This table gives calculated minimum direct gap, volume per atom and effective electron mass for 8 crystals of space group C2/m. All values come from PBE+D3(BJ) calculations that we run in SIESTA.

```
crystal    minimum direct gap (eV)  volume per atom (Å³)  electron mass (mₑ)
RbK5I6                       4.054                  43.6                 0.3
In2Si2O7                     2.578                  12.3                 0.3
LuAl2GaO6                    3.274                  11.7                 0.4
MgCdCl4                      4.070                  23.5                 0.4
InAuCl4                      1.069                  24.3                 0.5
GaAgCl4                      2.030                  23.2                 0.5
GaCuCl4                      0.799                  21.3                 0.6
MgCdS10                      0.735                  21.9                 0.7
```

As a rule, the table shows a smaller minimum direct gap for crystals whose effective electron mass is larger. The trend breaks for MgCdCl4 and In2Si2O7. Although the effective electron mass of MgCdCl4 is larger (0.4 mₑ, compared with 0.3 mₑ for In2Si2O7), the minimum direct gap of MgCdCl4 is larger (4.070 eV, compared with 2.578 eV). The largest minimum direct gap we find is that of MgCdCl4, 4.070 eV, and the smallest minimum direct gap is that of MgCdS10, 0.735 eV.